**Calculated transverse speed of sound and maximum zone-centre phonon frequency without LO shift of crystals of space group I-4m2**

The table lists 14 crystals of space group I-4m2 with their transverse speed of sound and maximum zone-centre phonon frequency without LO shift. All values were calculated with PET-MAD-S 1.6 in UPET.

```
crystal	transverse speed of sound (km/s)	max. phonon at Γ, no LO shift (cm⁻¹)
Cd4HgSe5	1.562	191.30
LaGa3Ag	2.232	215.02
MgHg4Te3Se2	1.364	267.69
Mg3Te2Se	2.020	305.13
Ga2InAsP2	2.866	344.09
GaIn2As2N	2.513	422.10
Al3As2P	3.590	428.45
AlGa2P3	3.703	442.08
CaMgNF	4.250	549.83
Ge4C	3.230	574.12
Al2BAs2P	4.021	592.71
ZrTi2WC4	4.577	694.57
VMoC	3.636	794.84
CaMgHN	4.681	1039.05
```

Crystals with a higher transverse speed of sound mostly have a higher maximum zone-centre phonon frequency without LO shift as well. CaMgNF and VMoC break the tendency. With 4.250 km/s, CaMgNF has a higher transverse speed of sound than VMoC, which has 3.636 km/s. Yet the maximum zone-centre phonon frequency without LO shift of CaMgNF, 549.83 cm⁻¹, is lower than that of VMoC, 794.84 cm⁻¹. Likewise, AlGa2P3 and Ge4C run against the tendency. For AlGa2P3, the transverse speed of sound is 3.703 km/s and the maximum zone-centre phonon frequency without LO shift is 442.08 cm⁻¹. For Ge4C, the values are 3.230 km/s and 574.12 cm⁻¹. So AlGa2P3 has the higher transverse speed of sound but the lower maximum zone-centre phonon frequency without LO shift. Compare AlGa2P3 (transverse speed of sound 3.703 km/s, maximum zone-centre phonon frequency without LO shift 442.08 cm⁻¹) with VMoC (transverse speed of sound 3.636 km/s, maximum zone-centre phonon frequency without LO shift 794.84 cm⁻¹). The transverse speeds of sound nearly match, the maximum zone-centre phonon frequencies without LO shift do not. At the top of the range in maximum zone-centre phonon frequency without LO shift is CaMgHN, with 1039.05 cm⁻¹. At the bottom is Cd4HgSe5, with 191.30 cm⁻¹.